Using RPBE as implemented in VASP 6.6.1, we computed the shear modulus, Poisson's ratio and band gap of 7 crystals that contain oxygen, and the table shows them side by side.

```
crystal,structure,shear modulus (GPa),Poisson's ratio,band gap (eV)
TiSnO4,Cmmm,93.0,0.2727,1.572
SnO2,rutile,80.9,0.2792,0.515
Sc2TeO2,I4/mmm,37.4,0.3038,0.162
TiO2,rutile,105.8,0.2641,1.836
Na2LaLuO4,I-4m2,46.4,0.2745,3.547
Ba2TaAlO6,Fm-3m,84.1,0.2602,3.530
NaLaO2,I4_1/amd,33.7,0.3109,3.267
```

NaLaO2 has the lowest shear modulus in the set, 33.7 GPa, while that of TiO2 is the highest, at 105.8 GPa. Crystals with a higher Poisson's ratio tend to have a lower shear modulus. One pair that goes against it is TiSnO4 and Ba2TaAlO6. Although TiSnO4 has the higher Poisson's ratio, 0.2727 compared with 0.2602, its shear modulus of 93.0 GPa is higher than the 84.1 GPa of Ba2TaAlO6. A close match in Poisson's ratio does not guarantee one in shear modulus. TiSnO4 (0.2727) and Na2LaLuO4 (0.2745) show this, with shear moduli of 93.0 GPa and 46.4 GPa.